# Computed values for point defects in crystals that contain yttrium: distance to the site's neighbours and maximum atomic spin moment

The table lists the distance to the site's neighbours and maximum atomic spin moment of 6 point defects in crystals that contain yttrium. All values were calculated with HISS in the unnamed code.

| crystal | crystal structure | defect | mean distance to neighbours (Å) | max. spin moment of an atom (μB) |
|---|---|---|---|---|
| YAlO3 | Pnma | Zn-doped, cell of 40 atoms | 1.99 | 0.20 |
| YVO4 | I4_1/a | Hf-doped, cell of 24 atoms | 1.96 | 0.39 |
| Y2Si2O7 | P2_1/m | Bi-doped, cell of 44 atoms | 2.05 | 0.24 |
| YTaO4 | C2/c | 25% Mo | 1.86 | 0.57 |
| Y2O3 | Ia-3 | P-doped, cell of 40 atoms | 2.57 | 0.43 |
| YCuO2 | R-3m | Ti-doped, cell of 28 atoms | 2.11 | 0.81 |

At the top of the range in maximum atomic spin moment stands Ti-doped YCuO2, with 0.81 μB. At the bottom stands Zn-doped YAlO3, with 0.20 μB. A clear link between distance to the site's neighbours and maximum atomic spin moment is not seen here.